Calculated density of states near the Fermi level, change in volume per atom and substitution energy for point defects in crystals that contain aluminium

The following table contains calculated values: the density of states near the Fermi level, change in volume per atom and substitution energy of 10 point defects in crystals that contain aluminium, obtained with HSE06 in the unnamed code.

| crystal | crystal structure | defect | DOS within 0.4 eV of the Fermi level (states/eV per atom) | change in volume (%) | substitution energy (eV) |
|---|---|---|---|---|---|
| TiAl3 | Cu3Au type | Zn-doped, cell of 32 atoms | 0.4 | -0.30 | -0.1 |
| TiAl5Ru6 | Cmmm | Cd-doped, cell of 36 atoms | 0.6 | 1.25 | 3.4 |
| Al2Pt | antifluorite | Zn-doped, cell of 24 atoms | 0.3 | 0.37 | 2.8 |
| AlGa8Ni6 | R-3 | Ge-doped, cell of 30 atoms | 0.2 | -0.10 | 0.4 |
| AlRh | CsCl type | Co-doped, cell of 32 atoms | 0.2 | -0.81 | 2.0 |
| Al3Ni2 | P-3m1 | Fe-doped, cell of 45 atoms | 0.2 | -0.02 | 2.6 |
| AlRu | CsCl type | Re-doped, cell of 32 atoms | 0.5 | 0.52 | 0.3 |
| TaAl3 | I4/mmm | Fe-doped, cell of 36 atoms | 0.2 | 0.03 | 0.6 |
| AlCuPt2 | P4/mmm | Ni-doped, cell of 32 atoms | 0.2 | -0.30 | 0.3 |
| Ti3AlC | Pm-3m | Cd-doped, cell of 35 atoms | 0.4 | 0.56 | 0.6 |

The largest change in volume per atom is found for Cd-doped TiAl5Ru6 and the smallest for Co-doped AlRh. As the change in volume per atom increases, the density of states near the Fermi level mostly increases too. Not every pair follows this pattern. For Fe-doped TaAl3 the change in volume per atom is 0.03 % and for Zn-doped TiAl3 it is -0.30 %, so Fe-doped TaAl3 has the larger change in volume per atom, yet the density of states near the Fermi level of Fe-doped TaAl3, 0.2 states/eV per atom, is lower than the 0.4 states/eV per atom of Zn-doped TiAl3. Averaged over the 3 crystals that contain titanium, the change in volume per atom is 0.50 %. For the remaining crystals the mean is -0.04 %. The defects are neutral, and their energies refer to atoms exchanged with the pure elements.